**Computed minimum direct gap and effective hole mass for selected crystals that contain zinc**

The values in the table were not taken from experiment but calculated with LDA in SIESTA: they gave the minimum direct gap and effective hole mass of 7 crystals that contain zinc. Before these calculations, the crystal structures had been relaxed with PBE. Only the mean atomic mass was independent of the calculations, being fixed by the formula of each crystal.

| crystal | minimum direct gap (eV) | mean atomic mass (u) | hole mass (mₑ) |
|---|---|---|---|
| Zn3HgS4 (P3m1) | 0.7 | 66 | 0.4 |
| MgHf2ZnO6 (Pmc2_1) | 3.5 | 54 | 1.0 |
| Zn3CdO4 (P-4m2) | 0.3 | 47 | 0.2 |
| MgZn7O8 (Pm) | 1.1 | 38 | 0.6 |
| MgZn5O6 (P3m1) | 1.1 | 37 | 0.6 |
| MgZn4O5 (Cm) | 1.2 | 37 | 0.5 |
| ZnSiN2 (R3m) | 0.8 | 30 | 0.6 |

When the crystals were compared by effective hole mass and by minimum direct gap, a larger effective hole mass was mostly matched by a larger minimum direct gap. For ZnSiN2 compared with MgZn4O5, the tendency was reversed. The effective hole mass was 0.6 mₑ against 0.5 mₑ, while the minimum direct gap was 0.8 eV against 1.2 eV, so ZnSiN2 had the larger effective hole mass and still the smaller minimum direct gap. Taking only the 4 crystals that contain magnesium, we obtained a mean effective hole mass of 0.7 mₑ, compared with 0.4 mₑ for all others. Of all entries, MgHf2ZnO6 had the largest effective hole mass (1.0 mₑ) and Zn3CdO4 the smallest effective hole mass (0.2 mₑ).